The table lists outward shift of the neighbours, maximum shift of a host atom and defect formation energy for 7 sulfur vacancies. I calculated every value with PET-OMat-S+D3(BJ), running UPET.

\begin{tabular}{lrrrrr}
\hline
crystal & crystal structure & defect & mean outward shift of neighbours (Å) & max. shift of a host atom (Å) & defect formation energy (eV) \\
\hline
CeZrS2O2 & R3m & S vacancy (next to 3 Ce), cell of 23 atoms & 0.05 & 0.047 & 2.20 \\
WSeS & P-6m2 & S vacancy (site 1 of 2), cell of 47 atoms & -0.05 & 0.058 & 3.83 \\
WMoS4 & R3m & S vacancy (site 4 of 4), cell of 23 atoms & -0.01 & 0.059 & 3.41 \\
WMoSe2S2 & P3m1 & S vacancy (next to 3 Mo), cell of 23 atoms & -0.01 & 0.078 & 3.56 \\
Zr2SeS3 & P-3m1 & S vacancy (site 2 of 3), cell of 35 atoms & 0.32 & 0.338 & 3.27 \\
Hf3TiS8 & P2/m & S vacancy (site 2 of 3), cell of 23 atoms & 0.35 & 0.375 & 2.84 \\
ZrSn2S6 & C2/m & S vacancy (next to 2 Sn and 1 Zr), cell of 26 atoms & 0.12 & 0.513 & 1.94 \\
\hline
\end{tabular}

The largest outward shift of the neighbours belongs to the S vacancy in Hf3TiS8 (0.35 Å), while the S vacancy in WSeS has the smallest (-0.05 Å). Crystals with a higher defect formation energy mostly have a smaller outward shift of the neighbours, though not in every case. The S vacancy in Zr2SeS3 and the S vacancy in CeZrS2O2 go the other way. The defect formation energy is 3.27 eV for the S vacancy in Zr2SeS3 and 2.20 eV for the S vacancy in CeZrS2O2, so higher for the S vacancy in Zr2SeS3, but the outward shift of the neighbours of the S vacancy in Zr2SeS3 is larger, 0.32 Å against 0.05 Å. Likewise, the S vacancy in Hf3TiS8 has a higher defect formation energy than the S vacancy in ZrSn2S6, 2.84 eV against 1.94 eV, but a larger outward shift of the neighbours, 0.35 Å against 0.12 Å. On average, the outward shift of the neighbours is -0.02 Å for the 3 crystals that contain tungsten and 0.21 Å for the others. These are neutral defects. The energies assume the atoms are exchanged with the pure elements.